## Calculated maximum shift of a host atom and density of states near the Fermi level of point defects in crystals that contain nickel

Each of the 17 point defects in crystals that contain nickel in the table was calculated with r2SCAN using VASP, and the columns give their maximum shift of a host atom and density of states near the Fermi level.

\begin{tabular}{lrrrr}
\hline
crystal & crystal structure & defect & max. shift of a host atom (Å) & DOS within 0.4 eV of the Fermi level (states/eV per atom) \\
\hline
CoNi3 & Cu3Au type & H interstitial, cell of 33 atoms & 0.04 & 1.2 \\
Ni7Ag & Fm-3m & Ag-on-Ni antisite (next to 2 Ag and 10 Ni), cell of 32 atoms & 0.08 & 1.1 \\
TlNi2S2 & I4/mmm & Tl vacancy, cell of 24 atoms & 0.18 & 0.9 \\
LaMgNi4 & F-43m & La vacancy, cell of 23 atoms & 0.82 & 0.9 \\
HfNi4As2 & P4\_2/mnm & Ni-on-Hf antisite, cell of 28 atoms & 0.28 & 0.7 \\
NiCuSe2 & P3m1 & Ni vacancy (next to 3 Ni and 3 Se), cell of 35 atoms & 0.19 & 0.6 \\
AlNiCu & P3m1 & N interstitial, cell of 28 atoms & 0.14 & 0.5 \\
NiAs & NiAs type & Ni vacancy, cell of 31 atoms & 0.13 & 0.5 \\
In2Ni & antifluorite & In vacancy, cell of 23 atoms & 0.11 & 0.4 \\
Al2Ni & CdI2 type & Ni vacancy, cell of 26 atoms & 0.07 & 0.4 \\
Al3Ni & Pmmm & Al vacancy (next to 10 Al and 2 Ni), cell of 31 atoms & 0.14 & 0.4 \\
Al3NiPtRh & P4mm & Ni vacancy, cell of 23 atoms & 0.04 & 0.4 \\
Al5Ni4Cu & P4/m & Ni vacancy, cell of 29 atoms & 0.07 & 0.3 \\
NiSi & Pnma & Si-on-Ni antisite, cell of 32 atoms & 0.15 & 0.3 \\
Al3NiCuPt & P4mm & Al-on-Ni antisite, cell of 24 atoms & 0.27 & 0.2 \\
CoNi2Si6 & I4/mmm & Si-on-Co antisite, cell of 36 atoms & 0.12 & 0.2 \\
CoNiPtSi6 & P3m1 & Ni vacancy, cell of 35 atoms & 0.25 & 0.2 \\
\hline
\end{tabular}

If the crystals are sorted by density of states near the Fermi level, their maximum shift of a host atom shows no clear pattern.